I computed lattice parameter a, minimum direct gap and density for 10 crystals of space group P3m1 with PBE+U, using VASP 6.6.1. The results are in the table.

| crystal | a (Å) | minimum direct gap (eV) | density (g/cm³) |
|---|---|---|---|
| MgZn2O3 | 3.2016 | 2.1 | 4.86 |
| MgZnO2 | 3.2727 | 2.3 | 4.23 |
| Zn3CdO4 | 3.3045 | 0.4 | 5.98 |
| ZnCdO2 | 3.4027 | 0.2 | 6.11 |
| ZnPbS2 | 3.9141 | 1.6 | 5.29 |
| ZnPbSeS | 3.9399 | 1.6 | 5.66 |
| MgPbS2 | 4.1354 | 1.8 | 4.26 |
| HgPb2SeS2 | 4.2184 | 0.7 | 8.04 |
| CdPbS2 | 4.2582 | 1.9 | 5.18 |
| HgPbS2 | 4.2773 | 0.8 | 6.24 |

Of all entries, MgZnO2 has the largest minimum direct gap (2.3 eV) and ZnCdO2 the smallest (0.2 eV). Where the density is higher, the minimum direct gap is mostly smaller. Compare HgPb2SeS2 and ZnCdO2. The density of HgPb2SeS2 is higher (8.04 g/cm³ against 6.11 g/cm³), but its minimum direct gap, 0.7 eV, is larger than that of ZnCdO2, 0.2 eV. Replacing one element by the next in its group gives no steady trend in the minimum direct gap: ZnPbS2 1.6 eV, CdPbS2 1.9 eV, HgPbS2 0.8 eV. Crystals that contain magnesium (3 of them) show a mean minimum direct gap of 2.1 eV. The others show 1.0 eV.